The table below lists the volume per atom, formation energy and maximum atomic spin moment of 14 crystals of space group Pnma, all calculated with PBE+U in VASP.

| crystal | volume per atom (Å³) | formation energy (eV/atom) | max. spin moment of an atom (μB) |
|---|---|---|---|
| GdScO3 | 12.8 | -3.91 | 6.8 |
| CsVOF4 | 18.9 | -2.97 | 0.0 |
| GdSO4F | 14.1 | -2.97 | 6.8 |
| YCoO3 | 10.5 | -2.65 | 0.0 |
| BaVTlO4 | 18.2 | -2.54 | 0.0 |
| LiMn2O3F | 11.2 | -2.32 | 3.9 |
| NiSeO3 | 11.4 | -1.27 | 1.8 |
| MnFeAuO4 | 12.0 | -1.14 | 4.3 |
| GdAuAs | 21.7 | -0.83 | 7.0 |
| EuInPt | 24.5 | -0.80 | 6.7 |
| SrEuAu2 | 29.6 | -0.79 | 6.8 |
| EuPd2Ge | 20.1 | -0.72 | 6.7 |
| EuTlPd | 25.7 | -0.55 | 6.8 |
| EuSiAs | 26.5 | -0.53 | 6.7 |

- There is a general tendency for the formation energy to increase along with the volume per atom, with some departures from it.
- CsVOF4 and NiSeO3 run counter to this tendency. CsVOF4 has the larger volume per atom of the two, 18.9 Å³ against 11.4 Å³, but a lower formation energy, -2.97 eV/atom against -1.27 eV/atom.
- Likewise, GdSO4F has a larger volume per atom than LiMn2O3F (14.1 Å³ and 11.2 Å³, respectively), but a lower formation energy (-2.97 eV/atom and -2.32 eV/atom).

Whether all of these crystals can actually be made is not shown by such calculations, and some are known only on paper.